### Results for point defects in crystals that contain tin: distance to the site's neighbours and change in volume per atom

Below are distance to the site's neighbours and change in volume per atom of 14 point defects in crystals that contain tin. All values come from GFN1-xTB calculations run in tblite.

| crystal | crystal structure | defect | mean distance to neighbours (Å) | change in volume (%) |
|---|---|---|---|---|
| GeSn | Pmma | 25% In | 2.72 | -6.152 |
| Si2GeSn | R3m | C-doped, cell of 28 atoms | 2.14 | -5.039 |
| Si7Sn3 | I-4m2 | 16.7% Al | 2.52 | -3.776 |
| Ge5Sn3 | P3m1 | 20% P | 2.50 | -2.259 |
| Ge3Sn | R3m | 16.7% P | 2.46 | -2.093 |
| Si5Sn3 | P3m1 | 20% P | 2.45 | -1.776 |
| Sn | P6_3/mmc | 3.12% P | 2.62 | -1.625 |
| Si4GeSn3 | P2 | Sb-doped, cell of 32 atoms | 2.73 | -0.251 |
| SiSn | P3m1 | 16.7% Mg | 2.67 | 0.053 |
| SiGe3Sn2 | P3m1 | Bi-doped, cell of 36 atoms | 2.72 | 0.408 |
| Si4Ge3Sn | R3m | Bi-doped, cell of 32 atoms | 2.65 | 0.437 |
| Si2Ge3Sn | Cm | 25% Al | 2.51 | 0.992 |
| Si4SnC5 | R3m | 6.67% B | 2.01 | 1.395 |
| SiGe2Sn | R3m | 25% Bi | 2.69 | 1.489 |

This table shows no consistent relation between the distance to the site's neighbours and the change in volume per atom. The 10 crystals that contain silicon have a mean change in volume per atom of -0.607 %. The others average -3.032 %.

With almost equal distance to the site's neighbours, 2.52 Å for Si7Sn3 with 16.7% Al and 2.51 Å for Si2Ge3Sn with 25% Al, the two still differ clearly in change in volume per atom, at -3.776 % and 0.992 %. SiGe2Sn with 25% Bi has the largest change in volume per atom (1.489 %), GeSn with 25% In the smallest (-6.152 %).